What you see in the table are the Fermi velocity and density of states near the Fermi level of 14 crystals of two elements, calculated with LAK using VASP 6.6.1. Before any of this, the structures had already been relaxed with PBE. Keep in mind that the mean atomic mass comes from the formula, not from the calculations.

\begin{tabular}{lrrrr}
\hline
crystal & structure & mean atomic mass (u) & mean Fermi velocity (×10⁵ m/s) & DOS within 0.2 eV of the Fermi level (states/eV per atom) \\
\hline
DyBi & CsCl type & 186 & 0.92 & 4.3 \\
DyBi & NiAs type & 186 & 1.11 & 0.8 \\
AgBi2 & P6/mmm & 175 & 9.33 & 0.4 \\
AgAu & NiAs type & 152 & 9.22 & 0.3 \\
NiAu & WC type & 128 & 2.36 & 1.5 \\
CuW & P4/mmm & 124 & 4.62 & 0.8 \\
CdAs & wurtzite & 94 & 6.43 & 0.5 \\
NiSb & P6\_3/mmc & 90 & 5.68 & 0.7 \\
NiPd & WC type & 83 & 3.03 & 1.0 \\
CoRh & R-3m & 81 & 4.81 & 0.8 \\
Ni3Pd & Cu3Au type & 71 & 2.96 & 1.1 \\
NiCu3 & Cu3Au type & 62 & 5.00 & 0.5 \\
NbAl & R-3m & 60 & 4.99 & 0.6 \\
Al2Ni & Immm & 38 & 7.50 & 0.3 \\
\hline
\end{tabular}

A quick split helps here: the 3 crystals that contain bismuth come to 1.8 states/eV per atom in mean density of states near the Fermi level, the others to 0.7 states/eV per atom. As a rough pattern, crystals with a higher Fermi velocity tend to have a lower density of states near the Fermi level, though not every pair follows it. NiPd and DyBi (NiAs type) go against the trend. NiPd has the higher Fermi velocity of the two (3.03 ×10⁵ m/s versus 1.11 ×10⁵ m/s), but its density of states near the Fermi level of 1.0 states/eV per atom is higher than the 0.8 states/eV per atom we get for DyBi (NiAs type).